Table of mean nearest-neighbour distance and density for crystals of space group Pm-3m

The table below lists the mean nearest-neighbour distance and density of 14 crystals of space group Pm-3m, as I calculated them with revTPSS in VASP. The mean atomic mass in the table is not a calculated result. It follows from the formula.

\begin{tabular}{lrrr}
\hline
crystal & mean atomic mass (u) & mean nearest-neighbour distance (Å) & density (g/cm³) \\
\hline
Sn & 118.7 & 3.0314 & 7.1 \\
Lu4Bi3P & 169.7 & 3.0049 & 10.4 \\
Ba3PbO & 127.0 & 2.9596 & 6.5 \\
Ba3SnO & 109.3 & 2.9477 & 5.6 \\
Li4Mg8GaAg3 & 38.5 & 2.8563 & 3.5 \\
Ca3PCl3 & 36.8 & 2.8443 & 2.3 \\
Cd4SeS3 & 78.1 & 2.7581 & 6.2 \\
Ca3PbO & 68.7 & 2.6294 & 5.0 \\
Yb4SO3 & 96.5 & 2.4984 & 10.3 \\
Mg3TeC & 42.5 & 2.4278 & 3.9 \\
MgCd3O4 & 53.2 & 2.3250 & 7.0 \\
Mg4SO3 & 22.2 & 2.2779 & 3.1 \\
LaB6 & 29.1 & 1.8478 & 4.8 \\
LuB6 & 34.3 & 1.7805 & 6.2 \\
\hline
\end{tabular}

Of the crystals listed, Sn has the largest mean nearest-neighbour distance (3.0314 Å) and LuB6 the smallest mean nearest-neighbour distance (1.7805 Å). As a rule, the mean atomic mass and the mean nearest-neighbour distance rise together in this table, though not in every case. The tendency does not hold for Yb4SO3 and Li4Mg8GaAg3. The mean atomic mass of Yb4SO3 is higher (96.5 u against 38.5 u), but its mean nearest-neighbour distance (2.4984 Å) is smaller than that of Li4Mg8GaAg3 (2.8563 Å).